Density, lattice parameter a and minimum optical phonon frequency of crystals of space group P-62m

The density, lattice parameter a and minimum optical phonon frequency shown here for 7 crystals of space group P-62m are calculated values. GPAW was used, with PBEsol as the method.

```
crystal     density (g/cm³)  a (Å)  min. optical phonon at Γ (cm⁻¹)
Ga2InTl3C3             8.88  6.171                            −36.4
Ni6SiGe2               8.55  6.408                            115.2
Pd6SiGe2              10.36  6.590                             62.6
Pt6SiGe2              16.62  6.610                             50.1
YGaPb                  8.46  7.666                             29.6
NaSrSb                 4.15  8.169                             78.0
K5AgSe3                2.81  8.796                             24.2
```

For Ni6SiGe2, a minimum optical phonon frequency of 115.2 cm⁻¹ is calculated, which is the highest in the table. The lowest minimum optical phonon frequency is that of Ga2InTl3C3, −36.4 cm⁻¹. In this table, minimum optical phonon frequency and density do not appear to be related in any clear way. Down the group, the minimum optical phonon frequency is found to decrease at each step (Ni6SiGe2 115.2 cm⁻¹, Pd6SiGe2 62.6 cm⁻¹, Pt6SiGe2 50.1 cm⁻¹). The mean minimum optical phonon frequency is 76.0 cm⁻¹ for the 3 crystals that contain germanium and 23.9 cm⁻¹ for all others.

Negative values in the phonon table stand for imaginary frequencies, which means that the structure is not stable in this form.